Minimum optical phonon frequency and density of crystals that contain zirconium

Calculations with SevenNet-l3i5 in SevenNet give the minimum optical phonon frequency and density of the 10 crystals that contain zirconium listed here.

| crystal | structure | min. optical phonon at Γ (cm⁻¹) | density (g/cm³) |
|---|---|---|---|
| Ca3ZrTi2O9 | P-3m1 | −183 | 3.909 |
| BaSc2ZrO6 | R32 | −231 | 5.063 |
| BaSc2ZrO6 | I-42m | −234 | 5.181 |
| Zr3HfO8 | C222 | 106 | 5.465 |
| ZrTi2V2N5 | Immm | −119 | 6.152 |
| ZrCrN2 | P-6 | 93 | 6.486 |
| Zr6As5C | C2/m | 58 | 6.672 |
| LiZrNbAg | Pmm2 | −69 | 6.731 |
| Zr3WMo2N6 | P3m1 | 56 | 8.957 |
| ZrTaNb2N4 | Pmm2 | 123 | 9.557 |

- The density generally follows the minimum optical phonon frequency. A higher minimum optical phonon frequency usually comes with a higher density, though not in every case.
- One counterexample is Zr3HfO8, whose minimum optical phonon frequency of 106 cm⁻¹ is higher than that of LiZrNbAg (−69 cm⁻¹), although its density, 5.465 g/cm³, is lower than the 6.731 g/cm³ of LiZrNbAg.
- The highest density in the table belongs to ZrTaNb2N4 (9.557 g/cm³), the lowest to Ca3ZrTi2O9 (3.909 g/cm³).

Imaginary phonon frequencies appear in the table as negative values. Wherever they occur, the structure in its present form is not stable. Whether every one of these crystals can actually be made is not something these calculations reveal. Some are known only on paper.